### Computed volume per atom and density of selected crystals of space group Pmm2

For 13 crystals of space group Pmm2, the table reports the volume per atom and density, computed at the PBE level in VASP 6.6.1. Mean atomic masses are included for reference. They follow from the formula of each crystal.

```
crystal	mean atomic mass (u)	volume per atom (Å³)	density (g/cm³)
Ti2TaNbSi2Ge2	71	15.95	7.433
Ni4PtSi2Ge	70	12.53	9.256
Ni4SbAs3	73	15.34	7.866
Ga4Sb3As	90	28.38	5.260
CuAg5Sb2	106	19.14	9.180
ZrTiW2Si4	77	15.82	8.121
Ca2SnPbO6	50	15.74	5.295
KNaTaNbO6	43	12.93	5.547
Ta2Se5	108	26.60	6.749
ZrHf2TiN4	69	11.36	10.085
Ag2AuSn	133	19.46	11.335
LaInPtSi2	101	20.61	8.139
Ti3NbO8	30	17.77	2.839
```

- Across the table, the mean atomic mass mostly rises with the volume per atom, though not in every case.
- The tendency does not hold for Ti3NbO8 and Ni4PtSi2Ge. Although the volume per atom of Ti3NbO8 is larger (17.77 Å³ compared with 12.53 Å³), its mean atomic mass, 30 u, is lower than that of Ni4PtSi2Ge, 70 u.
- Another exception is found for Ga4Sb3As and Ag2AuSn. Of the two, Ga4Sb3As has the larger volume per atom, at 28.38 Å³ against 19.46 Å³, while its mean atomic mass (90 u) is lower than that of Ag2AuSn (133 u).
- The volume per atom ranges from 11.36 Å³ for ZrHf2TiN4 to 28.38 Å³ for Ga4Sb3As.